Films that contain oxygen: ionisation energy, electron affinity and band gap

We calculated the ionisation energy, electron affinity and band gap of 13 films that contain oxygen. The method was HSEsol. The calculations ran in the unnamed plane-wave code. Before these calculations, all structures were relaxed with PBE.

```
crystal           crystal structure                   film  ionisation energy (eV)  electron affinity (eV)  band gap (eV)
MgTiO3(0001)                    R-3                  4.7 Å                    5.00                    1.58           3.42
KLaHf2O6(100)                  Imm2                 11.7 Å                    6.95                    1.70           5.24
HfTiO4(001)                    P2/c                  7.7 Å                    7.13                    3.25           3.88
La2AlFeO6(11-20)                R-3                 11.1 Å                    6.68                    3.39           3.29
Si2SO3(100)                       –  8 Å, S at the surface                    5.00                    3.40           1.60
AlInCu2O4(11-20)              P-3m1                  4.7 Å                    5.31                    3.84           1.47
TiO2(110)                      C2/m                  7.2 Å                    8.46                    4.10           4.35
MgZn2CdO4(110)                 Amm2                  7.7 Å                    6.23                    4.29           1.95
TaVO5(100)                   Pmn2_1                  7.5 Å                    8.02                    4.60           3.42
AlInO3(11-20)                   R3m                  8.2 Å                    7.51                    4.64           2.87
AgReO4(001)                  I4_1/a                 11.6 Å                    8.68                    4.83           3.85
TiWO5(100)                   Pmn2_1                  5.7 Å                    8.20                    5.10           3.09
TiSiO4(100)                    Cmmm                  9.4 Å                    8.69                    6.59           2.10
```

As a rule, a larger electron affinity goes with a higher ionisation energy in this table. An exception is Si2SO3(100). Its electron affinity of 3.40 eV is larger than the 1.70 eV of KLaHf2O6(100). Its ionisation energy of 5.00 eV is lower than the 6.95 eV of KLaHf2O6(100).